Listed here are 12 crystals that contain nitrogen together with their shear modulus, minimum optical phonon frequency, elastic constant C13 and transverse speed of sound, each obtained from a PET-OMat-S+D3(BJ) calculation in UPET 0.3.1.

```
crystal   structure  shear modulus (GPa)  min. optical phonon at Γ (cm⁻¹)  C13 (GPa)  transverse speed of sound (km/s)
SiGe5N8        R-3m                  186                              150         54                               5.5
MgGeN2         R-3m                  155                              215         28                               5.3
Si3Ge3N8         R3                  121                              168        114                               5.1
Sc3In2N5       R-3m                  114                               85         96                               4.3
Y2InN3        P-3m1                   95                              102         89                               3.8
ZnSiN2         R-3m                   94                              102        133                               4.0
Hf3Si3N8         R3                   81                               82         95                               3.3
Sc2AlN3          R3                   62                              131        121                               4.2
Ge3Sn3N8         R3                   53                               86         68                               2.9
YGa2InN4        I-4                   51                              140        121                               2.9
ScInN2          R3m                   46                              103         85                               3.0
YScN2           R3m                   37                              115         90                               3.0
```

Among these crystals, ZnSiN2 has the highest elastic constant C13, at 133 GPa, and MgGeN2 the lowest, at 28 GPa. The shear modulus does not follow the elastic constant C13 in any clear way here. Among the 4 crystals that contain germanium, the elastic constant C13 averages 66 GPa, while the others average 104 GPa.